### Crystals that contain phosphorus and their elastic constant C33 and bulk modulus

Listed here are 9 crystals that contain phosphorus with their elastic constant C33 and bulk modulus. All values were calculated with MACE-MPA-0 in MACE.

| crystal | structure | C33 (GPa) | bulk modulus (GPa) |
|---|---|---|---|
| GaB2P3 | P3m1 | 273.8 | 110 |
| B2AsP | P-4m2 | 235.8 | 166 |
| Cu4AsP | P4mm | 188.1 | 120 |
| InBP2 | R3m | 180.0 | 72 |
| Al6As5P | P3m1 | 163.3 | 86 |
| Ga5AsP4 | R3m | 146.8 | 79 |
| AlGa6As3P4 | R3m | 146.3 | 78 |
| GaTlP2 | R3m | 131.3 | 66 |
| NaLiFe2P2 | P4mm | 49.2 | 50 |

The bulk modulus ranges from 50 GPa for NaLiFe2P2 to 166 GPa for B2AsP. There is a tendency for the elastic constant C33 to be higher where the bulk modulus is higher. One case against the tendency: Ga5AsP4, with a higher bulk modulus than InBP2 (79 GPa against 72 GPa), has an elastic constant C33 of 146.8 GPa, which is lower than the 180.0 GPa of InBP2. A mean bulk modulus of 116 GPa holds for the 3 crystals that contain boron, against 80 GPa for all others.